## Crystals of three elements and their band gap and effective hole mass

The table holds calculated band gap and effective hole mass. It covers 10 crystals of three elements. The calculations used GLLB-SC in GPAW. The crystal structures were relaxed beforehand with a different method, PBEsol. Unlike the other columns, the mean atomic mass follows from the formula.

```
crystal   structure  band gap (eV)  mean atomic mass (u)  hole mass (mₑ)
Ge3Te2S          Cm            0.8                  84.2             0.1
Cu2AuI3        P3m1            1.4                 117.5             0.4
ZnSiAs2       I-42d            1.9                  60.8             0.2
Ga3InP4       P-43m            2.1                  56.0             0.2
MgPbS2         Pmmn            2.1                  73.9             0.4
TiSiC2         Ima2            2.5                  25.0             1.5
Si5GeC6          Cm            2.5                  23.8             0.6
Be4Te3Se      P-43m            3.1                  62.2             0.3
HfSi5N8          Pm            5.1                  30.8             1.4
CaSb2O6       P-31m            5.6                  42.2             4.6
```

The band gap and the effective hole mass tend to rise together. A larger band gap usually comes with a larger effective hole mass. An exception: Ga3InP4 has a larger band gap than Cu2AuI3 (2.1 eV against 1.4 eV). Its effective hole mass is smaller all the same (0.2 mₑ against 0.4 mₑ). The effective hole mass is largest for CaSb2O6, 4.6 mₑ, and smallest for Ge3Te2S, 0.1 mₑ.